Take 8 crystals that contain nitrogen. Their band gaps were worked out with PBE in GPAW, and that is what the table shows. The crystal structures were relaxed beforehand with PBEsol, and these calculations start from those structures. The mean atomic mass isn't a result of the calculations. It follows directly from the formula.

| crystal | mean atomic mass (u) | band gap (eV) |
|---|---|---|
| Ge3N4 (P31c) | 39 | 2.29 |
| ScN (P6_3/mmc) | 29 | 0.43 |
| NbN (P-62m) | 53 | 0.00 |
| Ta3Al3N8 (Pm) | 53 | 2.05 |
| ZnGeSn2N4 (I-4) | 54 | 0.00 |
| TaNbCN (R3m) | 75 | 0.00 |
| Zr2NbCN2 (I4mm) | 53 | 0.00 |
| AlGa5N6 (P3m1) | 38 | 2.30 |

On the whole, the higher the mean atomic mass, the smaller the band gap, as a rule rather than without fail. Compare Ge3N4 with ScN. The mean atomic mass is higher for Ge3N4 (39 u against 29 u), but the band gap of Ge3N4 is larger (2.29 eV against 0.43 eV). Of the crystals here, 3 contain niobium. Their mean band gap is 0.00 eV, against 1.41 eV for the others.